## Survey of density of states near the Fermi level and work function across films that contain titanium

This table gives the density of states near the Fermi level and work function of 13 films that contain titanium. The values are results of calculations with AM05 in SIESTA. A prior relaxation with PBE provided the crystal structures.

```
crystal          crystal structure                     film  DOS within 0.2 eV of the Fermi level (states/eV per atom)  work function (eV)
TiN(001)                 rock salt                   12.8 Å                                                      0.358               2.820
TiSnTe4(110)                  Imma                   11.4 Å                                                      0.467               4.626
ZrTiSi2(100)                Pmn2_1                    5.6 Å                                                      0.535               3.620
TiSi2(010)                    Fddd                    8.3 Å                                                      0.548               4.315
TiAl4(100)                       –  11 Å, Al at the surface                                                      0.554               4.205
Ti3Al10Ga2(100)                  –  11 Å, Ga at the surface                                                      0.567               4.242
TiSiGe(110)                   F222                    8.5 Å                                                      0.568               3.762
Ti3Al10Ag2(100)                  –  11 Å, Ag at the surface                                                      0.591               4.113
Ti2SiC(100)                 P2_1/m                   14.0 Å                                                      0.636               3.275
Ti3Al10Ru2(100)                  –  11 Å, Ru at the surface                                                      0.716               4.048
TiSi(010)                     Cmmm                    6.3 Å                                                      0.752               3.283
TiVSi4(010)                   Amm2                    3.5 Å                                                      1.244               4.339
Ti3Sn(0001)               P6_3/mmc                    9.5 Å                                                      1.510               3.901
```

The table gives no sign of a clear link between the density of states near the Fermi level and the work function. The density of states near the Fermi level reaches its maximum for Ti3Sn(0001) and its minimum for TiN(001). The two values are 1.510 states/eV per atom and 0.358 states/eV per atom.